Maximum atomic spin moments of crystals that contain iridium: calculated values

The following table covers 11 crystals that contain iridium. The maximum atomic spin moments given there were calculated in VASP with r2SCAN. The calculations used crystal structures that had previously been relaxed with PBE+U. The mean atomic mass in the table is not a result of the calculations. It follows directly from the formula.

```
crystal             max. spin moment of an atom (μB)  mean atomic mass (u)
Mg2NiIrO6 (P2_1/c)                              1.57                 39.55
Ca2MnIrO6 (P2_1/c)                              3.70                 42.33
NaMnIrO4 (P4_322)                               4.20                 47.73
NaCoIrO4 (P4_122)                               2.68                 48.31
Sr4CrIrO8 (Cmmm)                                2.54                 51.62
Sr3MnIrO7 (I4mm)                                3.18                 51.83
Sr3MnIrO6 (R-3c)                                4.32                 55.09
Sr6FeIr2O12 (C2/m)                              4.02                 55.14
Sr3CoIrO6 (C2/c)                                2.71                 55.46
La2FeIrO6 (P2_1/c)                              4.00                 62.19
Ba3NiIrO6 (R-3c)                                1.58                 68.99
```

In this table, the mean atomic mass and the maximum atomic spin moment do not appear to be related in any clear way. NaMnIrO4 and NaCoIrO4 have nearly the same mean atomic mass (47.73 u and 48.31 u) but clearly different values of maximum atomic spin moment (4.20 μB and 2.68 μB).